# Values of mean nearest-neighbour distance and maximum zone-centre phonon frequency without LO shift for a set of crystals of space group P-3m1

Below are the mean nearest-neighbour distance and maximum zone-centre phonon frequency without LO shift of 10 crystals of space group P-3m1. None of these numbers comes from experiment. They were all calculated in UPET at the PET-OMat-S level.

\begin{tabular}{lrr}
\hline
crystal & mean nearest-neighbour distance (Å) & max. phonon at Γ, no LO shift (cm⁻¹) \\
\hline
HgPb2Te2Se & 3.116 & 120.75 \\
PdPt2Sn6 & 2.827 & 138.64 \\
HgSn2Se3 & 2.858 & 162.27 \\
CrAuTe2 & 2.844 & 173.43 \\
Mg2CdBi2 & 3.054 & 187.01 \\
CuPdSn2 & 2.696 & 210.15 \\
TiAl2Co3 & 2.496 & 341.06 \\
LiIrS2 & 2.470 & 341.22 \\
ZrTi2N3 & 2.170 & 552.56 \\
V7WN8 & 2.081 & 682.85 \\
\hline
\end{tabular}

Now compare maximum zone-centre phonon frequency without LO shift and mean nearest-neighbour distance. Crystals with a higher maximum zone-centre phonon frequency without LO shift mostly have a smaller mean nearest-neighbour distance. This is a tendency, not a strict rule. Not every pair follows the trend. For Mg2CdBi2 the maximum zone-centre phonon frequency without LO shift is 187.01 cm⁻¹ and the mean nearest-neighbour distance is 3.054 Å. For PdPt2Sn6 they are 138.64 cm⁻¹ and 2.827 Å. So Mg2CdBi2 has the higher maximum zone-centre phonon frequency without LO shift, but its mean nearest-neighbour distance is larger. Which crystal has the largest mean nearest-neighbour distance? It is HgPb2Te2Se, at 3.116 Å. The smallest belongs to V7WN8, at 2.081 Å.